### Crystals of space group P-62m that contain tellurium: calculated band gap and volume per atom

This table collects PBEsol results for the band gap and volume per atom of 7 crystals of space group P-62m that contain tellurium. I performed the calculations with the unnamed code. I list the mean atomic mass for reference. It follows from the chemical formula rather than from the calculations.

```
crystal   band gap (eV)  volume per atom (Å³)  mean atomic mass (u)
K5AgTe3            1.18                  42.5                    76
Rb5AgTe3           1.05                  47.3                   102
Cs5AgTe3           1.03                  52.3                   128
Na5AgTe3           0.67                  32.3                    67
CoSb6Te2           0.00                  25.6                   116
Zr6TeSe5           0.00                  19.9                    89
HfTiTe2            0.00                  21.7                   120
```

Down the group, the band gap follows no single direction: Na5AgTe3 0.67 eV, K5AgTe3 1.18 eV, Rb5AgTe3 1.05 eV, Cs5AgTe3 1.03 eV. As a rule, though not without exceptions, the crystals with a larger volume per atom are also those whose band gap is larger. Compare Cs5AgTe3 and K5AgTe3. The volume per atom of Cs5AgTe3 is larger (52.3 Å³ against 42.5 Å³), but its band gap is smaller (1.03 eV against 1.18 eV), contrary to the tendency.